**Crystals of space group Pmmm: formation energy and mean nearest-neighbour distance**

This page collects the calculated formation energy and mean nearest-neighbour distance of 15 crystals of space group Pmmm, obtained with LDA in SIESTA 5.4.2.

| crystal | formation energy (eV/atom) | mean nearest-neighbour distance (Å) |
|---|---|---|
| TaWO4 | −2.760 | 1.975 |
| Ti2NbVO8 | −3.205 | 1.945 |
| NaLi3H4 | −0.495 | 2.013 |
| Al3RhRu2 | −0.823 | 2.555 |
| FeCoPtRh | −0.058 | 2.573 |
| VPdPt | −0.468 | 2.645 |
| NaZnHCl2 | −1.179 | 2.267 |
| CaCuSeO | −1.162 | 2.252 |
| Ti2AlSb | −0.343 | 2.805 |
| CaCuSO | −1.442 | 2.208 |
| Ta3VC4 | −0.667 | 2.157 |
| InAu3Se2 | 0.495 | 2.617 |
| NaZnHBr2 | −1.028 | 2.374 |
| Ta3NbC4 | −0.721 | 2.204 |
| CaLiAlP2 | −0.291 | 2.523 |

InAu3Se2 tops the table in formation energy with 0.495 eV/atom, while Ti2NbVO8 is at the bottom with −3.205 eV/atom. On the whole, the formation energy is higher where the mean nearest-neighbour distance is larger. One exception is NaZnHCl2 compared with NaLi3H4: a larger mean nearest-neighbour distance (2.267 Å against 2.013 Å), but a lower formation energy (−1.179 eV/atom against −0.495 eV/atom). CaCuSeO and Ta3VC4 are another exception: CaCuSeO has the larger mean nearest-neighbour distance (2.252 Å against 2.157 Å), but its formation energy is lower (−1.162 eV/atom against −0.667 eV/atom). The formation energy averages −2.142 eV/atom among the 4 crystals that contain oxygen and −0.507 eV/atom among the rest.

These calculations say nothing about whether each crystal can be made, and some of them have only been proposed on paper.